**Calculated density, volume per atom and formation energy for crystals of space group P-6m2 that contain gold**

For 14 crystals of space group P-6m2 that contain gold, density, volume per atom and formation energy were calculated with r2SCAN in VASP 6.6.1 and are given in the table. The mean atomic mass needed no calculation beyond the formula.

| crystal | density (g/cm³) | volume per atom (Å³) | formation energy (eV/atom) | mean atomic mass (u) |
|---|---|---|---|---|
| InCu3AuBi | 10.75 | 18.3 | 0.2323 | 119 |
| Ag2AuSb | 11.08 | 20.0 | 0.1431 | 134 |
| Cu2AuSn | 10.44 | 17.6 | 0.1033 | 111 |
| Cu3Au3Sn2 | 12.43 | 17.0 | 0.0408 | 127 |
| InCuAu2 | 13.53 | 17.6 | 0.0265 | 143 |
| Au2PdSn | 12.38 | 20.8 | -0.0094 | 155 |
| In2AuSn | 9.14 | 24.8 | -0.0113 | 136 |
| InCuAu | 11.98 | 17.3 | -0.0202 | 125 |
| K3Au3Bi2 | 7.77 | 30.1 | -0.0870 | 141 |
| KIn6Au4 | 9.82 | 23.3 | -0.3359 | 138 |
| RbAl6Au4 | 8.38 | 18.6 | -0.3743 | 94 |
| MgScAu6 | 14.67 | 17.7 | -0.5137 | 156 |
| Sr2Au2AsP | 7.78 | 24.0 | -1.0555 | 113 |
| LaYAu2O4 | 7.92 | 18.0 | -2.4254 | 86 |

The largest volume per atom was found for K3Au3Bi2, at 30.1 Å³. The smallest volume per atom was that of Cu3Au3Sn2, at 17.0 Å³. On the whole, a larger volume per atom went with a lower density in this table. The comparison of Au2PdSn with Cu2AuSn ran the other way. With 20.8 Å³ against 17.6 Å³, Au2PdSn had the larger volume per atom, yet its density of 12.38 g/cm³ was higher than the 10.44 g/cm³ of Cu2AuSn. Even though its atoms took up more space, Au2PdSn was denser than Cu2AuSn. The reason was the heavier average atom of Au2PdSn, 155 u compared with 111 u, since density equals mean atomic mass over volume per atom.